Table of mean nearest-neighbour distance and density: crystals that contain hafnium

For 21 crystals that contain hafnium, mean nearest-neighbour distance and density were calculated with PET-MAD-S 1.6, using UPET. The table gives the results. The mean atomic mass is not a calculated result. It follows from the formula.

| crystal | structure | mean atomic mass (u) | mean nearest-neighbour distance (Å) | density (g/cm³) |
|---|---|---|---|---|
| Hf2Fe4SnC | P4/mmm | 89 | 2.52 | 11.5 |
| HfTi2N3 | P-3m1 | 53 | 2.16 | 8.5 |
| ScHfN2 | P4/mmm | 63 | 2.25 | 9.1 |
| HfS2 | P4_2/nmc | 81 | 2.50 | 6.5 |
| ZrHfTa2S8 | P422 | 74 | 2.42 | 6.2 |
| HfTaW2Mo2 | Imm2 | 153 | 2.78 | 14.6 |
| Hf2TiWSi8 | C222 | 68 | 2.57 | 7.6 |
| Hf3WSi2 | C2 | 129 | 2.62 | 12.5 |
| HfTiVN3 | P-3m1 | 53 | 2.13 | 8.9 |
| Hf3TiN4 | R-3m | 80 | 2.22 | 11.9 |
| Hf4CdPt | C2/m | 170 | 2.92 | 13.9 |
| HfTi3O8 | C222 | 38 | 1.94 | 5.2 |
| Zr3HfSi8 | Cm | 56 | 2.56 | 5.7 |
| HfTi3C4 | Pmmm | 46 | 2.16 | 6.6 |
| HfSi5Ge3C3 | P3m1 | 48 | 2.09 | 5.3 |
| ZrHfH4 | R-3m | 46 | 2.05 | 8.4 |
| Hf2TiGeO8 | P2 | 50 | 1.93 | 6.7 |
| HfSi2O6 | C2 | 37 | 1.65 | 4.0 |
| ZrHfSe4 | Pc | 98 | 2.66 | 7.0 |
| HfSiO4 | P6_3mc | 45 | 1.67 | 3.3 |
| HfNbN2 | Pmmn | 75 | 2.23 | 11.2 |

As a rule, where the density is higher, the mean atomic mass is higher too. HfTiVN3 and HfS2 go against this. HfTiVN3 has the higher density (8.9 g/cm³ against 6.5 g/cm³), yet its mean atomic mass is lower: 53 u against 81 u.

Why is HfS2 less dense than HfTiVN3 when its atoms are heavier? Its volume per atom is 20.6 Å³, against 10.0 Å³. Density is mean atomic mass divided by volume per atom, so the extra room accounts for it. Averaged over the 4 crystals that contain oxygen, the density comes to 4.8 g/cm³. Over the others it comes to 9.1 g/cm³.